# Computed work function, mean nearest-neighbour distance and density of states near the Fermi level across films with (10-10) faces that contain ruthenium

Using GPAW and PBE, we calculated the work function, mean nearest-neighbour distance and density of states near the Fermi level of 8 films with (10-10) faces that contain ruthenium, and the table that follows lists them for each crystal.

| crystal | crystal structure | film | work function (eV) | mean nearest-neighbour distance (Å) | DOS within 0.2 eV of the Fermi level (states/eV per atom) |
|---|---|---|---|---|---|
| Fe4Ni3Ru2(10-10) | – | 10 Å, Ru at the surface | 4.7 | 2.4422 | 1.2 |
| IrRu4(10-10) | – | 12 Å, Ir at the surface | 5.3 | 2.6356 | 1.1 |
| IrRu2(10-10) | – | 7 Å, Ir at the surface | 5.3 | 2.6184 | 1.0 |
| FeRu4(10-10) | – | 12 Å, Fe at the surface | 4.7 | 2.6092 | 1.2 |
| Ru(10-10) | – | 7 Å, Ru at the surface | 4.8 | 2.6203 | 1.5 |
| NiRu2(10-10) | – | 7 Å, Ni at the surface | 4.9 | 2.5486 | 1.4 |
| CoRu4(10-10) | – | 12 Å, Co at the surface | 4.9 | 2.5959 | 1.2 |
| Al6Cu2Ru(10-10) | P-3m1 | 10.6 Å | 4.4 | 2.4804 | 0.5 |

If you compare the mean nearest-neighbour distance with the density of states near the Fermi level, you will not find a consistent pattern in this table. Compare IrRu2(10-10) and Ru(10-10): their mean nearest-neighbour distance is almost the same (2.6184 Å and 2.6203 Å), but their density of states near the Fermi level clearly differs, 1.0 states/eV per atom against 1.5 states/eV per atom.